# Density of states near the Fermi level, maximum shift of a host atom and maximum atomic spin moment in a set of point defects in crystals that contain iron

The table lists the density of states near the Fermi level, maximum shift of a host atom and maximum atomic spin moment of 14 point defects in crystals that contain iron. All values were calculated with PBEsol in the unnamed code.

| crystal | crystal structure | defect | DOS within 0.4 eV of the Fermi level (states/eV per atom) | max. shift of a host atom (Å) | max. spin moment of an atom (μB) |
|---|---|---|---|---|---|
| MgHfFe2Re2 | Pm | Fe vacancy (site 1 of 3), cell of 35 atoms | 0.91 | 0.08 | 1.2 |
| ZnFe2HgSb4 | P-3m1 | Zn-on-Sb antisite (site 3 of 4), cell of 48 atoms | 0.81 | 0.18 | 1.3 |
| Fe3P | I-4 | Fe vacancy (next to 10 Fe and 4 P), cell of 31 atoms | 1.00 | 0.10 | 2.2 |
| V2MnFe | P4/mmm | Fe-on-V antisite, cell of 32 atoms | 0.85 | 0.06 | 2.5 |
| Cr2FeS4 | spinel | S interstitial, cell of 29 atoms | 0.63 | 1.38 | 2.6 |
| FeCo | P2_1/m | Fe vacancy, cell of 31 atoms | 0.95 | 0.11 | 2.6 |
| Fe6PdPt | P4/mmm | Pd vacancy, cell of 31 atoms | 1.21 | 0.07 | 2.7 |
| FeCo2Pt | Pmmm | Co-on-Pt antisite, cell of 32 atoms | 1.13 | 0.06 | 2.7 |
| Fe7Pt | Im-3m | Fe vacancy (next to 8 Fe), cell of 31 atoms | 0.84 | 0.07 | 2.8 |
| SrLaFe2O6 | R32 | B interstitial, cell of 41 atoms | 0.39 | 0.68 | 2.9 |
| Ga2FeTe4 | P-42m | Ga vacancy, cell of 27 atoms | 0.54 | 0.66 | 2.9 |
| FeSb2 | I4/mcm | Fe-on-Sb antisite, cell of 24 atoms | 0.84 | 0.22 | 2.9 |
| KFeF3 | I4/mcm | K vacancy, cell of 29 atoms | 0.64 | 0.12 | 3.5 |
| Ti2MnFeO6 | R3 | Fe interstitial, cell of 41 atoms | 0.39 | 0.39 | 3.7 |

Where the maximum shift of a host atom is larger, the density of states near the Fermi level is usually lower. The Fe vacancy in FeCo and the Fe vacancy in Fe7Pt go against this tendency. The maximum shift of a host atom of the Fe vacancy in FeCo is larger, at 0.11 Å against 0.07 Å. Yet its density of states near the Fermi level is higher, at 0.95 states/eV per atom against 0.84 states/eV per atom. The Fe vacancy in Fe3P and the Fe-on-V antisite in V2MnFe form another exception. The Fe vacancy in Fe3P has the larger maximum shift of a host atom, at 0.10 Å against 0.06 Å. Yet its density of states near the Fermi level is higher, at 1.00 states/eV per atom against 0.85 states/eV per atom.